## Crystals that contain silver: elastic constant C13 and volume per atom

The table below lists the elastic constant C13 and volume per atom of 8 crystals that contain silver, all calculated with MACE-MPA-0 in MACE 0.3.16.

| crystal | structure | C13 (GPa) | volume per atom (Å³) |
|---|---|---|---|
| Ni4CuAgSn2 | R-3m | 88.6 | 14.053 |
| CoCu2Ag3Sn6 | P-3m1 | 47.2 | 21.149 |
| Cu3Ag3Sn2 | R-3m | 53.8 | 17.065 |
| Ga2CuAgO4 | P-6m2 | 74.8 | 12.011 |
| CuAgPt2 | P4/mmm | 129.1 | 15.250 |
| LiAgIBr | R3m | 11.9 | 26.463 |
| In4NiAg | I422 | 41.6 | 20.947 |
| LiTi2Ag | P4mm | 41.5 | 17.243 |

- There is a general tendency for the volume per atom to be smaller when the elastic constant C13 is higher, but it is a tendency, not a strict rule.
- For CoCu2Ag3Sn6 and LiTi2Ag, the elastic constant C13 is 47.2 GPa and 41.5 GPa, and the volume per atom is 21.149 Å³ and 17.243 Å³. Here the crystal with the higher elastic constant C13 has the larger volume per atom, against the tendency.
- The highest elastic constant C13 in the table belongs to CuAgPt2 (129.1 GPa). The lowest belongs to LiAgIBr (11.9 GPa).